I calculated the maximum atomic spin moment and gap between filled and empty levels of 9 point defects in crystals that contain manganese with r2SCAN, running VASP 6.6.1, and set out the values in the table below.

```
crystal,crystal structure,defect,max. spin moment of an atom (μB),gap between filled and empty levels (eV)
MnSb2F12,–,"16.7% Sn, sheet",4.6,0.07
MnCN2,R-3m,"Ge-doped, cell of 32 atoms",4.5,0.00
MnGa2Se4,I-4,10% Ge,4.4,0.53
K2MnS2,Ibam,12.5% As,4.3,0.21
MnFe2O4,I4_1/amd,"Sn-doped, cell of 28 atoms",4.3,0.00
Rb2MnCl6,Fm-3m,"O-doped, cell of 36 atoms",3.1,0.00
Li2MnN2,P-3m1,"Mn vacancy, cell of 44 atoms",3.0,0.13
MnSe2O6,P2_1/c,12.5% Sb,2.8,0.96
La2MgMnO6,R-3,"Cu-doped, cell of 40 atoms",2.8,0.00
```

For these crystals, maximum atomic spin moment and gap between filled and empty levels seem to vary independently of one another.